Here we list volume per atom and minimum direct gap for 6 crystals of space group P3_221. The calculations used rev-vdW-DF2 and were run in VASP.

| crystal | volume per atom (Å³) | minimum direct gap (eV) |
|---|---|---|
| O | 11.97 | 3.5 |
| CdS | 21.74 | 1.0 |
| S | 23.40 | 1.9 |
| HgS | 24.15 | 1.2 |
| HgSe | 26.46 | 0.6 |
| HgTe | 31.26 | 0.6 |

In most cases, the minimum direct gap is smaller where the volume per atom is larger. This is a tendency, not a rule. The trend does not hold for S and CdS. Volume per atom: 23.40 Å³ for S, 21.74 Å³ for CdS. Minimum direct gap: 1.9 eV for S, 1.0 eV for CdS. So S has the larger volume per atom, but its minimum direct gap is larger.